## Table of calculated formation energy and transverse speed of sound for crystals with the rock-salt structure

For 12 crystals with the rock-salt structure, the formation energy and transverse speed of sound were calculated with PBEsol. The calculations were performed with SIESTA, and the results are collected in the table.

| crystal | formation energy (eV/atom) | transverse speed of sound (km/s) |
|---|---|---|
| ZnTe | −0.12 | 1.96 |
| HgTe | −0.15 | 1.49 |
| CdTe | −0.25 | 1.87 |
| PbTe | −0.40 | 1.82 |
| TaP | −0.51 | 2.73 |
| SnS | −0.56 | 2.58 |
| TaC | −0.73 | 4.00 |
| ZrC | −1.00 | 5.06 |
| TaN | −1.28 | 2.83 |
| VN | −1.41 | 5.25 |
| ZrS | −1.64 | 3.18 |
| HfN | −2.15 | 3.47 |

The transverse speeds of sound and formation energies in the table are broadly anticorrelated: crystals with a higher transverse speed of sound mostly show a lower formation energy. One deviation from the trend is found when ZrC is compared with ZrS: with a higher transverse speed of sound (5.06 km/s against 3.18 km/s), ZrC nevertheless has a formation energy that is higher (−1.00 eV/atom against −1.64 eV/atom). The highest transverse speed of sound in the table is found for VN, at 5.25 km/s, and the lowest for HgTe, at 1.49 km/s.